For 16 crystals that contain gallium, we calculated the longitudinal speed of sound, Poisson's ratio and mean nearest-neighbour distance. The calculations used SevenNet-l3i5+D3(BJ) and were carried out in SevenNet.

| crystal | structure | longitudinal speed of sound (km/s) | Poisson's ratio | mean nearest-neighbour distance (Å) |
|---|---|---|---|---|
| AlGaO3 | R32 | 8.43 | 0.28 | 1.8999 |
| GaAlN2 | P3m1 | 8.34 | 0.27 | 1.9091 |
| YAl2Ga2InN6 | C2 | 6.76 | 0.34 | 1.9813 |
| Ga3InN4 | P-43m | 6.51 | 0.30 | 1.9948 |
| GaInN2 | P-4m2 | 6.07 | 0.31 | 2.0268 |
| Sc2GaInO6 | R3 | 7.16 | 0.33 | 2.0307 |
| ScGaIn2O6 | R3 | 6.52 | 0.33 | 2.0420 |
| ScGaIn2O6 | P-6m2 | 6.39 | 0.33 | 2.0456 |
| Ga2AsP | P-4m2 | 4.97 | 0.29 | 2.3916 |
| Al2GaInSbAs3 | Cm | 4.45 | 0.32 | 2.5130 |
| Al5Ga2InSb4As4 | P1 | 4.15 | 0.38 | 2.5261 |
| Ga3In2SbAs4 | R3m | 3.96 | 0.33 | 2.5375 |
| GaIn5SbAs5 | Cm | 3.77 | 0.33 | 2.6047 |
| GaIn5Sb3As3 | Cm | 3.52 | 0.35 | 2.6414 |
| AlGa2InSb4 | Cm | 3.48 | 0.34 | 2.6615 |
| GaIn5Sb6 | Cm | 3.17 | 0.36 | 2.7734 |

The longitudinal speed of sound is highest for AlGaO3 (8.43 km/s) and lowest for GaIn5Sb6 (3.17 km/s). The mean nearest-neighbour distance and the longitudinal speed of sound mostly pull in opposite directions. A larger mean nearest-neighbour distance usually comes with a lower longitudinal speed of sound. Sc2GaInO6 and Ga3InN4 go against this tendency. Sc2GaInO6 has the larger mean nearest-neighbour distance, 2.0307 Å against 1.9948 Å. Yet its longitudinal speed of sound is higher, 7.16 km/s against 6.51 km/s. The tendency also breaks down for ScGaIn2O6 (R3) and GaInN2. With 2.0420 Å, ScGaIn2O6 (R3) has a larger mean nearest-neighbour distance than GaInN2, which has 2.0268 Å. Even so, the longitudinal speed of sound of ScGaIn2O6 (R3) is higher, at 6.52 km/s versus 6.07 km/s.